Here the calculated maximum shift of a host atom and defect formation energy are shown for 9 gallium vacancies. The values come from rev-vdW-DF2 calculations carried out in VASP.

| crystal | crystal structure | defect | max. shift of a host atom (Å) | defect formation energy (eV) |
|---|---|---|---|---|
| Ga8Te2Se3S3 | P1 | Ga vacancy (site 5 of 8), cell of 31 atoms | 1.20 | 2.136 |
| GaInSe2 | P-3m1 | Ga vacancy, cell of 31 atoms | 1.14 | 2.242 |
| Ga3InS4 | P3m1 | Ga vacancy (site 2 of 3), cell of 31 atoms | 0.69 | 3.256 |
| GaInS2 | P6_3mc | Ga vacancy, cell of 31 atoms | 1.18 | 2.585 |
| Al2GaBN4 | Pm | Ga vacancy, cell of 31 atoms | 0.15 | 6.318 |
| GaBS2 | P-6m2 | Ga vacancy, cell of 31 atoms | 1.17 | 3.099 |
| Ga2TeSe | P-6m2 | Ga vacancy (next to 1 Ga and 3 Se), cell of 31 atoms | 0.76 | 2.409 |
| GaIn3Se2S2 | R3m | Ga vacancy, +2.4% biaxial strain in the (0001) plane, cell of 31 atoms | 1.23 | 2.170 |
| Ga4Se3S | P3m1 | Ga vacancy (site 1 of 8), cell of 47 atoms | 2.23 | 2.308 |

As a general tendency, the defect formation energy and the maximum shift of a host atom move in opposite directions: crystals whose defect formation energy is higher usually have a smaller maximum shift of a host atom. This does not hold for the Ga vacancy in GaInS2 and the Ga vacancy in GaInSe2. Although the Ga vacancy in GaInS2 has the higher defect formation energy of the two (2.585 eV against 2.242 eV), its maximum shift of a host atom is larger, at 1.18 Å against 1.14 Å. The 6 crystals that contain sulfur have a mean maximum shift of a host atom of 1.28 Å, against 0.68 Å for the rest. The two ends of the maximum shift of a host atom column are the Ga vacancy in Ga4Se3S, whose value of 2.23 Å is the largest, and the Ga vacancy in Al2GaBN4, whose value of 0.15 Å is the smallest. Each defect is treated as neutral, and its energy is taken with the pure elements as the source and destination of the exchanged atoms.